The table below lists the electron affinity and band gap of 11 films with (11-20) faces that contain antimony. All values were calculated with r2SCAN in VASP. The crystal structures themselves come from an earlier relaxation with PBE, a separate method.

```
crystal             crystal structure                    film  electron affinity (eV)  band gap (eV)
Al4Bi2SbP(11-20)                 P3m1                   4.3 Å                   3.573            1.8
Al2Ga2InSb5(11-20)                R3m                   4.5 Å                   3.774            1.4
AlGaBiSb(11-20)                     –  9 Å, Bi at the surface                   3.840            0.8
Al2InSb3(11-20)                  P3m1                   9.0 Å                   3.950            1.1
GaAlSb2(11-20)                   P3m1                   8.8 Å                   3.956            1.2
In2SbAs(11-20)                   P3m1                   9.0 Å                   3.968            1.2
Al4InSb5(11-20)                   R3m                   8.9 Å                   4.018            1.0
Al2GaSb2As(11-20)                P3m1                   8.6 Å                   4.039            1.1
AlGaSbP(11-20)                    R3m                   8.3 Å                   4.054            1.2
B2SbP(11-20)                     P3m1                   6.9 Å                   4.273            0.7
PbSb2O6(11-20)                  P-31m                   5.4 Å                   4.279            3.0
```

In this table, the electron affinity and the band gap are not related in any clear way. The crystals that contain aluminium, 8 in all, have a mean electron affinity of 3.901 eV, while the other crystals have a mean of 4.173 eV.